## Computed Debye temperature, bulk modulus, elastic constant C33 and electron mean free path at 300 K for crystals of space group P-6m2

I calculated the Debye temperature, bulk modulus, elastic constant C33 and electron mean free path at 300 K of 11 crystals of space group P-6m2 with PBEsol, running the unnamed code, and set out the values in the table below.

```
crystal,elastic Debye temperature (K),bulk modulus (GPa),C33 (GPa),electron mean free path at 300 K (nm)
In2Ni3Pd,298,135,233,2.84
In2Ni3Sn,339,124,238,13.46
Ni3Cu3Sn2,348,161,271,10.82
Nb4AlSiN2,516,214,342,3.81
Mo2AsP,531,219,460,9.24
NbCo6Mo,560,281,534,8.42
Zr2TaNbN4,630,304,594,6.01
Zr2Ta2VN5,640,298,766,5.21
V2W3C5,659,360,867,3.41
TaW2CN2,605,394,876,8.58
W2MoC3,689,397,956,23.81
```

- The longest electron mean free path at 300 K in the table belongs to W2MoC3 and the shortest to In2Ni3Pd.
- The electron mean free path at 300 K gives little indication of the elastic constant C33 here. The two do not appear to be related in any clear way.
- Similar electron mean free paths at 300 K do not imply similar elastic constants C33, as NbCo6Mo and TaW2CN2 show: 8.42 nm and 8.58 nm in electron mean free path at 300 K, but 534 GPa and 876 GPa in elastic constant C33.
- The 3 crystals that contain molybdenum have a mean electron mean free path at 300 K of 13.82 nm, the others one of 6.77 nm.